Crystals that contain tungsten: density, formation energy and volume per atom

This table gives density, formation energy and volume per atom for 8 crystals that contain tungsten. None of these values are measured. They come from PBE+D3(BJ) calculations carried out in VASP.

```
crystal    structure  density (g/cm³)  formation energy (eV/atom)  volume per atom (Å³)
W3MoTe8           Pm            9.359                     -0.1231                24.667
NbW3SeS7        P3m1            7.294                     -0.9394                17.982
TiW3Se5S3       P3m1            7.886                     -0.7847                19.133
VWMo2S3O5         Cm            6.063                     -1.5387                13.759
WN            I4/mmm           13.976                     -0.1347                11.753
WMoTeSe3        P2/m            8.515                     -0.4915                20.941
NbW2MoS8        Imm2            6.401                     -1.0108                17.575
W3SnSe7S        P3m1            8.418                     -0.4122                20.632
```

- The formation energy ranges from -1.5387 eV/atom for VWMo2S3O5 to -0.1231 eV/atom for W3MoTe8.
- Crystals with a higher density mostly have a higher formation energy as well, though this is a tendency and not a strict rule.
- Compare WN with W3MoTe8. Although WN has the higher density (13.976 g/cm³ versus 9.359 g/cm³), its formation energy of -0.1347 eV/atom is lower than the -0.1231 eV/atom of W3MoTe8.